## Table of band gaps for crystals that contain gallium

This page collects 9 crystals that contain gallium together with their band gaps, which we calculated with SCAN using GPAW. The crystal structures used here had been relaxed beforehand with PBEsol. Unlike the other columns, the mean atomic mass comes straight from the formula rather than from the calculations.

```
crystal	structure	band gap (eV)	mean atomic mass (u)
AlGaSbP	P3m1	0.000	62.4
GaBSb2	P3m1	0.000	81.0
GaIn2P3	P-3m1	0.000	65.4
TaGaP	P-62m	0.000	93.9
Ga3Fe	P4_2/mnm	0.612	66.3
GaInS3	R3c	0.798	56.1
Sc5GaN6	P-6m2	1.428	31.5
ScAlGaN3	P3m1	1.803	30.6
Ga3AlN4	Pm	2.954	36.5
```

Crystals with a larger band gap mostly have a lower mean atomic mass, although the trend is not strict. Ga3Fe and AlGaSbP break the pattern: Ga3Fe has the larger band gap of the two (0.612 eV versus 0.000 eV), and still its mean atomic mass (66.3 u) is higher than that of AlGaSbP (62.4 u). The 3 crystals that contain nitrogen have a mean band gap of 2.062 eV, while the others average 0.235 eV.